Electron affinity and band gap for a set of films with (11-20) faces

Below you will find 12 films with (11-20) faces, together with their electron affinity and band gap. These numbers were calculated using VASP and HSE03. Before these calculations, the crystal structures were relaxed with a different method, r2SCAN.

```
crystal,crystal structure,film,electron affinity (eV),band gap (eV)
Hg2TeSe(11-20),R3m,6.9 Å,4.28,1.170
Cd2HgTeS2(11-20),P3m1,8.6 Å,4.07,1.734
Al3GaInP5(11-20),R3m,5.9 Å,4.84,1.041
MgZnO2(11-20),R3m,4.8 Å,3.07,3.308
AlGaIn3P5(11-20),R3m,8.1 Å,3.79,1.900
CdHgSeS(11-20),R3m,8.5 Å,4.39,1.694
Cd2PCl(11-20),P3m1,6.4 Å,3.96,1.720
InSb(11-20),wurtzite,6.9 Å,4.11,1.101
Al2In3As5(11-20),R3m,6.3 Å,4.54,0.882
ZnHgTeSe(11-20),P3m1,12.9 Å,4.43,1.260
SnPb4Te3S2(11-20),R-3m,8.8 Å,3.53,1.396
GeC5(11-20),P3m1,8.3 Å,4.17,0.984
```

There is a tendency here: the larger the band gap, the smaller the electron affinity. It does not hold for every pair. Not every pair follows this. The electron affinity of Cd2HgTeS2(11-20) (4.07 eV) is larger than that of SnPb4Te3S2(11-20) (3.53 eV), even though Cd2HgTeS2(11-20) has a larger band gap, 1.734 eV against 1.396 eV. Of the crystals in the table, Al3GaInP5(11-20) has the largest electron affinity, at 4.84 eV, and MgZnO2(11-20) has the smallest, at 3.07 eV.